# Calculated minimum direct gap, formation energy and density for crystals of space group Pm

We use VASP 6.6.1 with r2SCAN to calculate the minimum direct gap, formation energy and density of 10 crystals of space group Pm. The table shows the results.

\begin{tabular}{lrrr}
\hline
crystal & minimum direct gap (eV) & formation energy (eV/atom) & density (g/cm³) \\
\hline
Cd3HgTe3S & 0.242 & -0.47 & 6.025 \\
Si5Ge6Sn & 0.544 & 0.05 & 4.293 \\
GaInAsP & 0.707 & -0.40 & 4.988 \\
ZnCd2HgS4 & 1.174 & -0.67 & 5.346 \\
AlInB2N4 & 1.293 & -0.75 & 4.439 \\
Al3Ga5C6 & 1.357 & 0.16 & 4.971 \\
MgCdSn2O4 & 1.434 & -1.62 & 5.459 \\
La2In2N3F3 & 1.769 & -1.94 & 6.234 \\
Ti2SnPb3O9 & 2.572 & -2.25 & 8.302 \\
TiSn2Pb3O9 & 2.634 & -1.93 & 8.652 \\
\hline
\end{tabular}

As a rule, the table shows a lower formation energy for crystals whose density is higher. Cd3HgTe3S does not follow this trend. Its density is higher than that of AlInB2N4 (6.025 g/cm³ against 4.439 g/cm³), but its formation energy is higher (-0.47 eV/atom against -0.75 eV/atom). Taking the 3 crystals that contain oxygen as one group, we obtain a mean density of 7.471 g/cm³. The other crystals give 5.185 g/cm³.